# Crystals of three elements: elastic constant C13, minimum optical phonon frequency and volume per atom

Below are 9 crystals of three elements. For each one, the table gives elastic constant C13, minimum optical phonon frequency and volume per atom. The values come from PET-OMat-S calculations in UPET.

| crystal | structure | C13 (GPa) | min. optical phonon at Γ (cm⁻¹) | volume per atom (Å³) |
|---|---|---|---|---|
| Mg4As2Se | P4/mmm | 19 | 46.4 | 23.273 |
| WSeO2 | P4/mmm | 20 | -188.5 | 18.663 |
| CuPb2S3 | P-6 | 21 | -77.1 | 29.139 |
| Fe2AsBr | R-3m | 24 | -70.7 | 18.100 |
| Ga5As4N | R3m | 32 | 42.4 | 21.325 |
| Al4As3P | I-42m | 52 | 101.7 | 22.835 |
| TaNbP2 | P4/mmm | 74 | -157.6 | 16.328 |
| Ti2CuAg | P4mm | 99 | 143.2 | 15.748 |
| Ti2MnRh | P4/mmm | 122 | 156.2 | 13.997 |

There is a tendency here. A larger volume per atom mostly means a lower elastic constant C13. The tendency does not hold for Al4As3P and WSeO2. The volume per atom is 22.835 Å³ for Al4As3P and 18.663 Å³ for WSeO2. The elastic constant C13 is 52 GPa for Al4As3P and 20 GPa for WSeO2, so higher for Al4As3P. The elastic constant C13 ranges from 19 GPa for Mg4As2Se to 122 GPa for Ti2MnRh.

In this table, imaginary phonon frequencies are written as negative numbers. If any are present, the structure is not stable in this form.